## Table of computed mean nearest-neighbour distance and maximum zone-centre phonon frequency without LO shift for crystals of three elements

For 11 crystals of three elements, the mean nearest-neighbour distance and maximum zone-centre phonon frequency without LO shift given here were obtained from calculations with PBEsol+U, performed in SIESTA 5.4.2.

\begin{tabular}{lrrr}
\hline
crystal & structure & mean nearest-neighbour distance (Å) & max. phonon at Γ, no LO shift (cm⁻¹) \\
\hline
TiSiO4 & Cmmm & 1.8286 & 855 \\
SnSiO4 & Cmmm & 1.8449 & 827 \\
MgTiO3 & R3m & 1.9042 & 704 \\
TaSbO5 & Pmmm & 1.9509 & 955 \\
ZrGeO4 & I-4m2 & 1.9526 & 718 \\
NaCoF4 & Cmmm & 1.9564 & 584 \\
Cu2PbO2 & I4\_1/amd & 1.9822 & 595 \\
Li2MnO2 & P-3m1 & 2.0163 & 572 \\
KNiF3 & cubic perovskite & 2.1675 & 465 \\
CuInS2 & P6\_3/mmc & 2.2569 & 442 \\
InCuSe2 & P6\_3/mmc & 2.3892 & 328 \\
\hline
\end{tabular}

The table shows a tendency for the mean nearest-neighbour distance to decrease as the maximum zone-centre phonon frequency without LO shift increases, such that crystals with a higher maximum zone-centre phonon frequency without LO shift mostly have a smaller mean nearest-neighbour distance. TaSbO5 and SnSiO4 do not follow the tendency. The maximum zone-centre phonon frequency without LO shift is 955 cm⁻¹ for TaSbO5 and 827 cm⁻¹ for SnSiO4, so higher for TaSbO5, while the mean nearest-neighbour distance of TaSbO5 (1.9509 Å) is larger than that of SnSiO4 (1.8449 Å). Among the crystals in the table, InCuSe2 has the largest mean nearest-neighbour distance, at 2.3892 Å, and TiSiO4 has the smallest mean nearest-neighbour distance, at 1.8286 Å.